# Numerical results for crystals of space group Pmc2_1: band gap, mean nearest-neighbour distance and Poisson's ratio

The table lists the calculated band gap, mean nearest-neighbour distance and Poisson's ratio of 6 crystals of space group Pmc2_1. All values were obtained with rVV10 in the unnamed plane-wave code.

| crystal | band gap (eV) | mean nearest-neighbour distance (Å) | Poisson's ratio |
|---|---|---|---|
| GeSnTe2 | 0.273 | 2.87 | 0.2868 |
| GePbSe2 | 0.637 | 2.68 | 0.2966 |
| GeSnSe2 | 0.647 | 2.66 | 0.2718 |
| Sn2SeS | 0.695 | 2.72 | 0.2678 |
| GeSnS2 | 1.025 | 2.52 | 0.2516 |
| Ge2SeS | 1.099 | 2.51 | 0.2616 |

In the table, the mean nearest-neighbour distance of GeSnTe2 (2.87 Å) is the largest, and that of Ge2SeS (2.51 Å) the smallest. The band gap and the mean nearest-neighbour distance tend to move in opposite directions: where the band gap is larger, the mean nearest-neighbour distance is mostly smaller. Sn2SeS and GePbSe2 depart from this tendency. The band gap of Sn2SeS is larger (0.695 eV against 0.637 eV), but its mean nearest-neighbour distance is larger (2.72 Å against 2.68 Å).